Using VASP 6.6.1, we computed the maximum atomic spin moment and gap between filled and empty levels of 17 point defects in crystals that contain carbon at the HSE06 level. The results are listed in the table. All calculations were performed on structures that had previously been relaxed with PBEsol.

```
crystal,crystal structure,defect,max. spin moment of an atom (μB),gap between filled and empty levels (eV)
Cs2PtC2,P-3m1,"Au-doped, cell of 30 atoms",0.04,0.00
C,–,"B-doped, sheet, cell of 32 atoms",0.13,0.00
Na2PdC2,P-3m1,"8.33% B, −1.2% biaxial strain in the (0001) plane",0.28,0.54
LiCSN,P6_3mc,"Pb-doped, cell of 32 atoms",0.27,0.06
Ti2Si3C5,R3m,6.67% N,0.17,0.18
NiCO3,R-3c,"Au-doped, cell of 40 atoms",1.74,1.49
SiC3,R3m,"N-doped, −0.75% biaxial strain in the (0001) plane, cell of 28 atoms",0.39,1.18
GeC,P3m1,"Ge vacancy (site 4 of 5), cell of 29 atoms",0.47,0.72
TiSiC2,P3m1,"P-doped, cell of 48 atoms",0.24,0.04
Cs2LiIrC6N6,Fm-3m,"Cs vacancy, cell of 31 atoms",0.27,0.00
Si5SnC6,P3m1,"Si vacancy (site 3 of 5), cell of 47 atoms",0.18,0.05
LiHC2O2,P-1,"N-doped, cell of 36 atoms",0.30,2.03
Al4C3,R-3m,"C-on-Al antisite (4-fold site), −1.5% biaxial strain in the (0001) plane, cell of 28 atoms",0.30,0.30
MgAl2C2,P-3m1,8.33% P,0.02,0.00
Al2TeC,R3m,"Al-on-Te antisite, cell of 64 atoms",0.01,0.00
ZrSiC2,P3m1,"B-doped, cell of 48 atoms",0.23,0.00
Si4SnC5,I-4,"Si vacancy, cell of 29 atoms",0.40,1.14
```

- For the majority of entries, a crystal whose gap between filled and empty levels is larger than that of another also has a larger maximum atomic spin moment.
- For Ti2Si3C5 with 6.67% N and the Cs vacancy in Cs2LiIrC6N6 the trend is reversed: Ti2Si3C5 with 6.67% N has the larger gap between filled and empty levels of the two (0.18 eV against 0.00 eV), while its maximum atomic spin moment is smaller (0.17 μB against 0.27 μB).
- Values of the maximum atomic spin moment span the interval between 0.01 μB, found for the Al-on-Te antisite in Al2TeC, and 1.74 μB, found for Au-doped NiCO3.